Calculations with PBEsol, performed in the unnamed code, provide the band gap and shortest interatomic distance of the 10 crystals of two elements gathered in the following table.

```
crystal,band gap (eV),shortest distance (Å)
B2O3 (Cmc2_1),8.4,1.38
HfO2 (rutile),3.9,2.08
Ta2O5 (Pmmn),2.3,1.88
WSe2 (2H-MoS2 type),0.7,2.51
FeP2 (Pnnm),0.4,2.21
TiRu (CsCl type),0.0,2.64
GeSe2 (P2_1/c),0.0,2.41
Nb3Al (Pm-3n),0.0,2.57
TaN (rock salt),0.0,2.19
Zr2Ni (I4/mcm),0.0,2.57
```

- The mean band gap is 4.9 eV among the 3 crystals that contain oxygen and 0.2 eV among the remaining ones.
- The shortest interatomic distance and the band gap broadly move in opposite directions: where the shortest interatomic distance is larger, the band gap is usually smaller.
- Not every pair follows this pattern. Although WSe2 has a larger shortest interatomic distance than TaN, 2.51 Å versus 2.19 Å, its band gap of 0.7 eV is larger than that of TaN, which is 0.0 eV.

It is worth recalling that PBEsol tends to give band gaps smaller than those measured.